## Mean nearest-neighbour distance, density of states near the Fermi level and maximum atomic spin moment of films with (101) faces

The table below lists the mean nearest-neighbour distance, density of states near the Fermi level and maximum atomic spin moment of 8 films with (101) faces, all calculated with PBEsol in VASP.

```
crystal        crystal structure                     film  mean nearest-neighbour distance (Å)  DOS within 0.2 eV of the Fermi level (states/eV per atom)  max. spin moment of an atom (μB)
FePt(101)                 P4/mmm                    8.7 Å                                 2.61                                                       0.93                             3.001
Fe2B(101)                 I4/mcm                    8.0 Å                                 2.06                                                       0.80                             2.442
RbFe2As2(101)             I4/mmm                   10.7 Å                                 2.51                                                       0.82                             2.216
CoPd3Pt2(101)                  –  14 Å, Co at the surface                                 2.64                                                       1.54                             2.129
CsFe2As2(101)             I4/mmm                    3.6 Å                                 2.56                                                       0.69                             2.106
FeSn2(101)                I4/mcm                    8.1 Å                                 2.57                                                       0.81                             2.085
LaCo2As2(101)             I4/mmm                   11.2 Å                                 2.41                                                       0.63                             0.749
Pd3Pt2Ru(101)                  –  14 Å, Ru at the surface                                 2.67                                                       1.72                             0.182
```

Of the crystals in the table, Pd3Pt2Ru(101) has the highest density of states near the Fermi level, at 1.72 states/eV per atom, and LaCo2As2(101) has the lowest, at 0.63 states/eV per atom. In most cases, a crystal whose mean nearest-neighbour distance is larger also has a higher density of states near the Fermi level. Compared with Fe2B(101), CsFe2As2(101) has the larger mean nearest-neighbour distance (2.56 Å against 2.06 Å), yet its density of states near the Fermi level of 0.69 states/eV per atom is lower than the 0.80 states/eV per atom of Fe2B(101).